## Calculated minimum direct gap, width of the top valence band, density and volume per atom for crystals that contain sulfur

The table below lists minimum direct gap, width of the top valence band, density and volume per atom for 11 crystals that contain sulfur, all calculated with PBEsol in the unnamed code.

```
crystal              minimum direct gap (eV)  top valence band width (eV)  density (g/cm³)  volume per atom (Å³)
AgRhS2O8 (C2/m)                         1.22                         0.64              4.5                 12.44
Ga2S3 (Cc)                              1.76                         0.72              3.7                 21.34
FeS2 (Pnnm)                             1.23                         1.06              5.1                 12.98
Ag2S (Cmcm)                             0.95                         1.48              7.1                 19.39
PtS (P4_2/mmc)                          0.53                         1.62             10.3                 18.32
CaS (rock salt)                         3.00                         1.64              2.7                 22.34
MoS2 (2H-MoS2 type)                     1.79                         1.88              5.4                 16.34
MgS (rock salt)                         3.69                         2.43              2.7                 17.39
BeS (P4/nmm)                            3.39                         2.63              2.0                 16.75
ZnS (zinc blende)                       2.09                         2.86              4.2                 19.21
BeS (wurtzite)                          5.01                         3.04              2.4                 14.18
```

BeS (wurtzite) comes out on top for width of the top valence band with 3.04 eV, while AgRhS2O8 sits at the bottom with 0.64 eV. Sorting by width of the top valence band mostly sorts by minimum direct gap as well: crystals with a larger width of the top valence band generally show a larger minimum direct gap. PtS goes against this: its width of the top valence band is larger than that of Ga2S3 (1.62 eV against 0.72 eV), yet its minimum direct gap is smaller (0.53 eV against 1.76 eV).